The table lists the density and volume per atom of 9 crystals of two elements, calculated with PBE in the unnamed plane-wave code. The mean atomic mass is not a calculated quantity. It follows directly from the chemical formula.

```
crystal  structure  density (g/cm³)  mean atomic mass (u)  volume per atom (Å³)
CsH5        P6/mmm            3.352                 22.99                 11.39
SrF2      fluorite            4.151                 41.87                 16.75
YF            R-3m            4.523                 53.95                 19.81
Sc3Pd        Fm-3m            4.870                 60.32                 20.57
CdS2          C2/m            4.136                 58.84                 23.62
BiS         P6/mmm            7.259                120.52                 27.57
CdTe6         R-3m            6.587                125.43                 31.62
RbBr        P6/mmm            2.903                 82.69                 47.29
BaBe          Fmmm            2.534                 73.17                 47.95
```

Crystals with a larger volume per atom tend to have a higher mean atomic mass. For BaBe and BiS the trend does not hold: BaBe has the larger volume per atom (47.95 Å³, 27.57 Å³ for BiS), and its mean atomic mass of 73.17 u is lower than the 120.52 u of BiS. The volume per atom of BaBe, 47.95 Å³, is the maximum of the set. The minimum, 11.39 Å³, belongs to CsH5.